Using MACE at the MACE-MPA-0 level, we have calculated the change in volume per atom and distance to the site's neighbours of 14 point defects in crystals that contain oxygen. The results are collected in the table below.

```
crystal  crystal structure                      defect  change in volume (%)  mean distance to neighbours (Å)
YTaO4                 C2/c                      25% Ti                -2.471                             2.40
Na2IrO3               C2/m                    16.7% Bi                 3.621                             2.30
ZrSiO4            I4_1/amd  Lu-doped, cell of 48 atoms                 0.829                             2.29
MgO              rock salt  Ge-doped, cell of 54 atoms                 1.816                             2.27
V2AlO4            I4_1/amd  Fe-doped, cell of 28 atoms                 0.235                             2.18
TiO2              I4_1/amd  Lu-doped, cell of 30 atoms                 2.680                             2.15
FeBO3                 R-3c  Co-doped, cell of 40 atoms                -0.266                             2.11
AlGaO3                  Cm  Zn-doped, cell of 30 atoms                 1.373                             2.10
AgO               P4_2/mmc                    6.25% Li                -2.051                             2.09
SrCuO2              P4/mmm                    12.5% Sb                 2.384                             2.07
MnNiO3                 R-3                    12.5% Mg                -0.779                             2.05
SrTiO3    cubic perovskite   H-doped, cell of 40 atoms                 0.267                             2.04
Cu2O                 Pn-3m  Pd-doped, cell of 48 atoms                 0.415                             2.03
MgZn2O3                 Cm                      25% Ga                 2.438                             1.94
```

Na2IrO3 with 16.7% Bi shows the largest change in volume per atom of the set (3.621 %). At the other end lies YTaO4 with 25% Ti, with -2.471 %. Within this set, the distance to the site's neighbours shows no evident dependence on the change in volume per atom.